**Formation energy, mean nearest-neighbour distance and band gap for a set of crystals that contain aluminium**

For 11 crystals that contain aluminium, the formation energy, mean nearest-neighbour distance and band gap given below were obtained from WC calculations carried out in GPAW.

```
crystal	structure	formation energy (eV/atom)	mean nearest-neighbour distance (Å)	band gap (eV)
Al3Sn	Pm-3n	0.20	2.78	0.00
Al5W	P6_322	-0.16	2.74	0.00
Al5Mo	P6_322	-0.24	2.74	0.00
Al2RhIr	P4/mmm	-1.00	2.59	0.00
TiAlPt2	P4mm	-0.84	2.58	0.00
AlW3	Pm-3n	-0.07	2.55	0.00
MgAl3Si8	R-3m	0.15	2.50	0.00
Al3AgAs2Se2	P-4m2	-0.50	2.46	0.97
AlCo	P2_13	-0.45	2.37	0.00
AlGaTeS2	Cc	-0.72	2.34	1.90
Al2TeS2	I4_1md	-0.87	2.34	2.56
```

A larger band gap is, for most entries, accompanied by a smaller mean nearest-neighbour distance. The trend does not hold for Al3AgAs2Se2 and AlCo. Although the band gap of Al3AgAs2Se2, 0.97 eV, is larger than that of AlCo, 0.00 eV, the mean nearest-neighbour distance of Al3AgAs2Se2 (2.46 Å) is larger than that of AlCo (2.37 Å).